## Mean nearest-neighbour distance, band gap, ionisation energy and surface energy of selected films with (100) faces that contain phosphorus

Calculated values of mean nearest-neighbour distance, band gap, ionisation energy and surface energy are tabulated for 8 films with (100) faces that contain phosphorus. The method is LDA and the program VASP.

```
crystal,crystal structure,film,mean nearest-neighbour distance (Å),band gap (eV),ionisation energy (eV),surface energy (J/m²)
In5SbAs2P2(100),I-4m2,8.6 Å,2.5687,0.666,4.912,0.6
Ga3SbAsP(100),Imm2,10.1 Å,2.4106,0.340,4.793,0.8
In3AsP2(100),Imm2,6.3 Å,2.5275,0.384,5.269,0.8
Al2Ga2InP5(100),Imm2,3.9 Å,2.2957,1.595,5.619,0.8
GaIn2P3(100),Imm2,8.0 Å,2.3866,1.157,5.413,0.8
Al3As2P(100),I-4m2,7.9 Å,2.3775,1.090,5.631,0.9
Al3AsP2(100),Imm2,7.8 Å,2.3409,1.210,5.796,1.0
B3PN2(100),Imm2,6.9 Å,1.5866,1.386,6.083,1.4
```

On the whole, the ionisation energy is higher where the surface energy is higher. The tendency does not hold for Ga3SbAsP(100) and In5SbAs2P2(100). Although Ga3SbAsP(100) has the higher surface energy of the two (0.8 J/m², 0.6 J/m²), its ionisation energy of 4.793 eV is lower than the 4.912 eV of In5SbAs2P2(100). Crystals that contain indium (4 of them) have an average surface energy of 0.8 J/m², and the others one of 1.0 J/m².